Calculated density and lattice parameter a of crystals of space group P-3m1

This table holds calculated density and lattice parameter a for 6 crystals of space group P-3m1. The method was revPBE+D3(BJ), run in SIESTA. Unlike the other columns, the mean atomic mass is fixed by the formula. It was not calculated.

| crystal | density (g/cm³) | mean atomic mass (u) | a (Å) |
|---|---|---|---|
| Mg3Bi2 | 6.016 | 98 | 4.6274 |
| In2SeS | 5.112 | 85 | 3.9700 |
| CaZn2As2 | 5.264 | 64 | 4.1314 |
| Ga2SeS | 4.545 | 63 | 3.6955 |
| Al2SeS | 3.060 | 41 | 3.6232 |
| Mg2ZnO3 | 4.705 | 27 | 3.0019 |

The density is highest for Mg3Bi2 and lowest for Al2SeS. The values are 6.016 g/cm³ and 3.060 g/cm³. The lattice parameter a tends to follow the density. It is mostly larger where the density is higher.

Mg2ZnO3 is an exception. Its density is higher than that of Ga2SeS, 4.705 g/cm³ against 4.545 g/cm³. Yet its lattice parameter a is smaller, 3.0019 Å against 3.6955 Å. One element moves down a group in the series Al2SeS 3.060 g/cm³, Ga2SeS 4.545 g/cm³, In2SeS 5.112 g/cm³. The density goes up every time. Split the table in two. The 3 crystals that contain sulfur average 4.239 g/cm³ in density. The others average 5.328 g/cm³.